For 9 crystals that contain potassium, the volume per atom and band gap given below were obtained from PBE calculations performed with VASP 6.6.1.

```
crystal  structure  volume per atom (Å³)  band gap (eV)
KMgPd3      P4/mmm                 22.77           0.00
KNbO2        P-3m1                 13.18           0.00
KGa2          Immm                 26.25           0.00
K3S2          R-3c                 39.21           0.00
KBeCl3      P4/mbm                 20.57           2.45
KI           P2_13                 42.74           3.06
KI       rock salt                 46.41           3.85
KI        wurtzite                 63.54           3.89
K4I3Br       Pm-3m                 44.44           3.93
```

The mean band gap is 3.68 eV for the 4 crystals that contain iodine and 0.49 eV for the rest of the set. For most of the crystals, a larger volume per atom goes together with a larger band gap. Not all crystals follow this pattern. The volume per atom is larger for K3S2 (39.21 Å³) than for KBeCl3 (20.57 Å³), whereas the band gap of K3S2 (0.00 eV) is smaller than that of KBeCl3 (2.45 eV).